**Log entry: density of states near the Fermi level and work function of films that contain silver**

For 7 films that contain silver I ran PBEsol calculations in SIESTA 5.4.2 to get the density of states near the Fermi level and work function. The values are in the table. The crystal structures had been relaxed with PBE before these calculations.

| crystal | crystal structure | film | DOS within 0.2 eV of the Fermi level (states/eV per atom) | work function (eV) |
|---|---|---|---|---|
| Hf2Ag(100) | I4/mmm | 6.4 Å | 1.27 | 3.2 |
| AlCoAg(11-20) | P3m1 | 4.2 Å | 0.95 | 4.0 |
| Al2CuAg(11-20) | R3m | 5.8 Å | 0.37 | 4.1 |
| CuAgSn(001) | I4/mmm | 12.8 Å | 0.35 | 4.3 |
| GaAg2Sn(11-20) | P-6m2 | 4.8 Å | 0.44 | 4.3 |
| Al3Cu4AgPt2(010) | Cm | 8.4 Å | 0.38 | 4.5 |
| AgAu(10-11) | R-3m | 10.1 Å | 0.27 | 4.7 |

Where the density of states near the Fermi level is higher, the work function is usually smaller. The rule is not strict. I note GaAg2Sn(11-20) as an exception. Against Al2CuAg(11-20), it has the higher density of states near the Fermi level (0.44 states/eV per atom against 0.37 states/eV per atom), while its work function is larger (4.3 eV against 4.1 eV). The density of states near the Fermi level runs from 0.27 states/eV per atom for AgAu(10-11) up to 1.27 states/eV per atom for Hf2Ag(100). Mean density of states near the Fermi level: 0.37 states/eV per atom over the 3 crystals that contain copper, 0.73 states/eV per atom over all others.